We ran PET-OMAD-S calculations in UPET for 9 crystals that contain arsenic. The table shows the resulting elastic constant C33, elastic constant C11 and mean nearest-neighbour distance. Unlike the other columns, the mean atomic mass follows directly from the formula.

| crystal | structure | C33 (GPa) | C11 (GPa) | mean nearest-neighbour distance (Å) | mean atomic mass (u) |
|---|---|---|---|---|---|
| Re3As2S3 | P-62m | 220.2 | 326.6 | 2.43 | 100.6 |
| NbAs | WC type | 318.3 | 203.2 | 2.61 | 83.9 |
| Cd2AsH | P4/mmm | 114.5 | 103.1 | 2.36 | 75.2 |
| Al3InBAs5 | R3m | 153.9 | 114.9 | 2.37 | 58.1 |
| Nb6WAs5C2 | P3m1 | 402.8 | 286.5 | 2.46 | 81.4 |
| K4ZnBiAs | R3m | 32.7 | 22.0 | 3.00 | 72.2 |
| Li2TaAsO6 | P4/m | 460.5 | 279.5 | 1.96 | 36.6 |
| Ag3AsS4 | I-42m | 71.7 | 72.6 | 2.33 | 65.8 |
| Al2B2Sb3As | R3m | 162.9 | 96.7 | 2.37 | 64.5 |

Crystals with a higher elastic constant C11 mostly have a higher elastic constant C33 as well. Not all crystals follow this. Re3As2S3 has a higher elastic constant C11 than Li2TaAsO6, 326.6 GPa against 279.5 GPa. Its elastic constant C33, 220.2 GPa, is still lower than the 460.5 GPa of Li2TaAsO6. The highest elastic constant C11 is found for Re3As2S3 (326.6 GPa), the lowest elastic constant C11 for K4ZnBiAs (22.0 GPa).